What follows is a table of volume per atom, formation energy and density for 12 crystals that contain gallium, computed with PET-MAD-S 1.6+D3(BJ) in UPET. The mean atomic mass column did not need any calculation, since it comes straight from the chemical formula.

\begin{tabular}{lrrrrr}
\hline
crystal & structure & volume per atom (Å³) & mean atomic mass (u) & formation energy (eV/atom) & density (g/cm³) \\
\hline
GaH4NF4 & I4/mcm & 8.64 & 16 & -1.75 & 3.15 \\
Al5GaN6 & P31m & 10.47 & 24 & -1.53 & 3.82 \\
GaTeCl & Pnnm & 28.99 & 78 & -0.89 & 4.44 \\
Ga2SeS & P6\_3mc & 22.86 & 63 & -0.76 & 4.55 \\
Ga3Te2S & C2/m & 28.30 & 83 & -0.53 & 4.86 \\
GaInAsP & Pmc2\_1 & 23.81 & 73 & -0.40 & 5.06 \\
GaInSbP & Pmc2\_1 & 26.63 & 84 & -0.28 & 5.26 \\
GaInAs2 & Amm2 & 25.13 & 84 & -0.39 & 5.52 \\
GaIn5As6 & P-4m2 & 27.04 & 91 & -0.37 & 5.60 \\
Ga6Cu2As3PTe4 & Fmm2 & 24.27 & 82 & -0.38 & 5.61 \\
GaInSb2 & Cc & 31.39 & 107 & -0.18 & 5.66 \\
GaTlS2 & P3m1 & 24.22 & 85 & -0.51 & 5.80 \\
\hline
\end{tabular}

- GaInSb2 has the highest formation energy in the table, at −0.18 eV/atom. The lowest formation energy belongs to GaH4NF4, at −1.75 eV/atom.
- On the whole, the mean atomic mass goes up with the formation energy: where the formation energy is higher, the mean atomic mass is mostly higher too.
- Compare Ga6Cu2As3PTe4 with GaTlS2: the formation energy is −0.38 eV/atom for Ga6Cu2As3PTe4 and −0.51 eV/atom for GaTlS2, so Ga6Cu2As3PTe4 has the higher formation energy. Even so, its mean atomic mass of 82 u is lower than the 85 u of GaTlS2.
- The 5 crystals that contain indium have a mean formation energy of −0.32 eV/atom, the others one of −0.91 eV/atom.